## Worked example: lattice parameter c and density of states near the Fermi level of crystals of the CdI2 type

Consider the following 6 crystals of the CdI2 type. Their lattice parameter c and density of states near the Fermi level were calculated using VASP at the SCAN level, and the results are given in the table. We should add that the mean atomic mass comes from the formula of each crystal rather than from the calculations.

| crystal | c (Å) | DOS within 0.2 eV of the Fermi level (states/eV per atom) | mean atomic mass (u) |
|---|---|---|---|
| Al2Si | 6.6200 | 0.382 | 27 |
| Al2Ga | 7.0255 | 0.356 | 41 |
| Al2In | 7.3411 | 0.412 | 56 |
| Co2Pd | 6.2192 | 0.802 | 75 |
| PdTe2 | 5.0634 | 0.462 | 121 |
| WMo2 | 2.7266 | 0.498 | 125 |

Crystals with a higher mean atomic mass tend, on the whole, to have a higher density of states near the Fermi level as well. This does not hold for every pair. Although the mean atomic mass of Al2Ga (41 u) is higher than that of Al2Si (27 u), the density of states near the Fermi level of Al2Ga is lower: 0.356 states/eV per atom against 0.382 states/eV per atom.